The table below lists density, maximum zone-centre phonon frequency without LO shift and band gap for 6 crystals that contain sulfur, all calculated with rSCAN in GPAW 26.7.0.

```
crystal,structure,density (g/cm³),"max. phonon at Γ, no LO shift (cm⁻¹)",band gap (eV)
PbS,rock salt,7.49,43.6,0.6
CdS,zinc blende,4.76,228.7,1.5
BaS,rock salt,4.22,147.9,2.5
SrS,rock salt,3.62,186.9,2.9
ZnBeS2,P3m1,3.39,562.9,3.6
NaLiS,half-Heusler,1.75,267.9,3.7
```

Of all entries, PbS has the highest density, at 7.49 g/cm³, and NaLiS the lowest, at 1.75 g/cm³. Rank the crystals by band gap, turn the list around, and you have their ranking by density, exactly.